The 9 tin-doped crystals below are listed with their maximum gap near the Fermi level and substitution energy, computed by HSE06 in VASP.

| crystal | crystal structure | defect | max. gap near the Fermi level (eV) | substitution energy (eV) |
|---|---|---|---|---|
| GeTe | R3m | Sn-doped, cell of 54 atoms | 0.8 | -0.28 |
| ZnTe | wurtzite | Sn-doped, cell of 36 atoms | 1.1 | 1.92 |
| CdS | wurtzite | Sn-doped, cell of 48 atoms | 1.3 | 1.57 |
| B | R-3m | Sn-doped, cell of 48 atoms | 1.4 | 8.13 |
| ZnS | P6_3mc | Sn-doped, cell of 32 atoms | 1.6 | 2.76 |
| MgSe | zinc blende | Sn-doped, cell of 54 atoms | 1.9 | 3.06 |
| GeSe2 | I-42d | Sn-doped, cell of 48 atoms | 2.0 | 1.24 |
| CaAl2O4 | P2_1/m | Sn-doped, cell of 28 atoms | 3.6 | 6.84 |
| Sc2Ge2O7 | C2/m | Sn-doped, cell of 33 atoms | 5.9 | 1.32 |

The maximum gap near the Fermi level is largest for Sn-doped Sc2Ge2O7 and smallest for Sn-doped GeTe, at 5.9 eV and 0.8 eV respectively. The substitution energy does not follow the maximum gap near the Fermi level in any consistent way here.

The defects are neutral. Their energies refer to atoms exchanged with the pure elements.